The following table gives calculated defect formation energy and density of states near the Fermi level for 12 zirconium vacancies. The calculations used PBEsol as implemented in Quantum ESPRESSO 7.5.

| crystal | crystal structure | defect | defect formation energy (eV) | DOS within 0.4 eV of the Fermi level (states/eV per atom) |
|---|---|---|---|---|
| SrZrAs2 | R-3m | Zr vacancy, cell of 27 atoms | 5.93 | 0.417 |
| ZrCo2 | cubic Laves | Zr vacancy, cell of 23 atoms | 2.13 | 1.343 |
| ZrNbC2 | R-3m | Zr vacancy, cell of 27 atoms | 7.00 | 0.264 |
| Zr3O | P6_322 | Zr vacancy, cell of 23 atoms | 2.78 | 0.767 |
| Zr4C3N | Pm-3m | Zr vacancy (next to 4 C and 2 N), cell of 31 atoms | 7.45 | 0.202 |
| ZrTi3C3N | R3m | Zr vacancy, cell of 31 atoms | 6.76 | 0.222 |
| Zr2Hf3N5 | R-3m | Zr vacancy, cell of 29 atoms | 2.96 | 0.259 |
| ZrN | NiAs type | Zr vacancy, +0.8% biaxial strain in the (0001) plane, cell of 35 atoms | 4.75 | 0.275 |
| Zr6AlSiC4 | P-6m2 | Zr vacancy (site 1 of 3), cell of 35 atoms | 6.25 | 0.329 |
| ZrHfCN | P4/mmm | Zr vacancy, cell of 31 atoms | 5.38 | 0.196 |
| ZrTiSi2 | P2_1/m | Zr vacancy, cell of 31 atoms | 3.97 | 0.454 |
| Zr2As3Se | P4mm | Zr vacancy (next to 8 As and 1 Se), cell of 23 atoms | 4.38 | 0.331 |

The Zr vacancy in ZrCo2 shows the highest density of states near the Fermi level in the table (1.343 states/eV per atom), while the Zr vacancy in ZrHfCN shows the lowest density of states near the Fermi level (0.196 states/eV per atom). Crystals with a higher defect formation energy generally have a lower density of states near the Fermi level. Take the Zr vacancy in SrZrAs2 and the Zr vacancy in Zr2Hf3N5. The defect formation energy of the Zr vacancy in SrZrAs2 is higher, 5.93 eV against 2.96 eV, but its density of states near the Fermi level, 0.417 states/eV per atom, is higher than that of the Zr vacancy in Zr2Hf3N5, 0.259 states/eV per atom. Another counterexample is the Zr vacancy in ZrNbC2, whose defect formation energy is higher than that of the Zr vacancy in ZrHfCN (7.00 eV against 5.38 eV), while its density of states near the Fermi level, at 0.264 states/eV per atom, is higher than the 0.196 states/eV per atom of the Zr vacancy in ZrHfCN. Of the entries, 5 contain nitrogen. Their density of states near the Fermi level averages 0.231 states/eV per atom, against 0.558 states/eV per atom for the others. The defects considered carry no charge, and the reference for their energies is exchange of atoms with the pure elements.